Below you'll find 6 crystals of space group P6_222 with their Young's modulus and minimum optical phonon frequency. These are calculated values. The method was PBEsol, run in VASP 6.6.1.

```
crystal,Young's modulus (GPa),min. optical phonon at Γ (cm⁻¹)
CrSi2,396.88,205.3
MoSi2,385.01,193.3
VSi2,369.43,156.5
WSi2,385.85,154.6
TaSi2,362.43,108.7
CdTe,46.34,16.1
```

- The Young's modulus of CrSi2 is the highest here, 396.88 GPa. The Young's modulus of CdTe is the lowest, 46.34 GPa.
- Crystals with a higher Young's modulus mostly have a higher minimum optical phonon frequency as well. It is a tendency, not a strict rule.
- Compare WSi2 with MoSi2. WSi2 has the higher Young's modulus of the two, 385.85 GPa against 385.01 GPa. Its minimum optical phonon frequency is still lower, 154.6 cm⁻¹ against 193.3 cm⁻¹.
- The series CrSi2 396.88 GPa, MoSi2 385.01 GPa, WSi2 385.85 GPa changes only one element, down the periodic table. The Young's modulus is not monotonic here.